Using SCAN in VASP, we computed the band gaps of 8 crystals that contain yttrium. The table summarizes these results. We used structures relaxed previously with PBEsol. The mean atomic mass column requires no calculation. The formula alone determines it.

| crystal | structure | mean atomic mass (u) | band gap (eV) |
|---|---|---|---|
| YRu3Si2 | P6/mmm | 74.7 | 0.000 |
| LaLu2YB16 | Pm | 37.5 | 0.000 |
| YAuSe2 | P3m1 | 111.0 | 0.000 |
| YN | rock salt | 51.5 | 0.561 |
| Y3InN4 | I4/mmm | 54.7 | 1.315 |
| YScIn2N4 | P2/m | 52.4 | 2.246 |
| KYTi2O6 | Amm2 | 32.0 | 2.613 |
| YAlO3 | R-3c | 32.8 | 5.764 |

A larger band gap usually goes with a lower mean atomic mass in this set. The trend does not hold for Y3InN4 and LaLu2YB16. Y3InN4 has a band gap of 1.315 eV, which is larger than the 0.000 eV of LaLu2YB16. Its mean atomic mass of 54.7 u is still higher than the 37.5 u of LaLu2YB16.